Here you will find 14 sheets that contain selenium together with their mean nearest-neighbour distance, layer spacing and interlayer binding energy. Every value comes from a MACE-MPA-0+D3(BJ) calculation run in MACE.

| crystal | form | mean nearest-neighbour distance (Å) | layer spacing (Å) | binding energy of the two layers (J/m²) |
|---|---|---|---|---|
| MoSe2 | turned 180°, Se over a hollow | 2.535 | 6.41 | 0.472 |
| WSeS | parallel, S over a hollow | 2.453 | 6.48 | 0.526 |
| SnSe2 | parallel, Se over Se | 2.719 | 6.70 | 0.233 |
| MoTeSe | turned 180°, Te over Se | 2.605 | 7.41 | 0.333 |
| GaSe | turned 180°, Se over a hollow | 2.456 | 7.90 | 0.316 |
| GaInSeS | turned 180°, Se over a hollow | 2.524 | 7.95 | 0.329 |
| Ga2SeS | parallel, S over a hollow | 2.410 | 8.04 | 0.310 |
| GaInTeSe | turned 180°, Te over In | 2.637 | 8.41 | 0.281 |
| InSe | turned 180°, Se over In | 2.664 | 8.61 | 0.293 |
| GaInSe2 | parallel, Se over Se | 2.583 | 9.22 | 0.160 |
| ScSbTeSe2 | parallel, Te over Sb | 2.805 | 9.75 | 0.453 |
| Bi2Te2Se | parallel, Te over Se | 3.053 | 10.09 | 0.447 |
| BiSbTeSe2 | turned 180°, Se over Se | 2.904 | 10.63 | 0.203 |
| BiSbTe2Se | parallel, Te over Te | 3.007 | 10.94 | 0.261 |

As a rule of thumb for this set, the larger the mean nearest-neighbour distance, the larger the layer spacing, with some exceptions. The trend does not hold for MoSe2 and Ga2SeS. MoSe2 has a larger mean nearest-neighbour distance than Ga2SeS (2.535 Å and 2.410 Å). Its layer spacing of 6.41 Å is still smaller than the 8.04 Å of Ga2SeS. At the upper end of the layer spacing range is BiSbTe2Se, with 10.94 Å. At the lower end is MoSe2, with 6.41 Å. The 3 crystals that contain bismuth have a mean layer spacing of 10.55 Å. The others average 7.90 Å.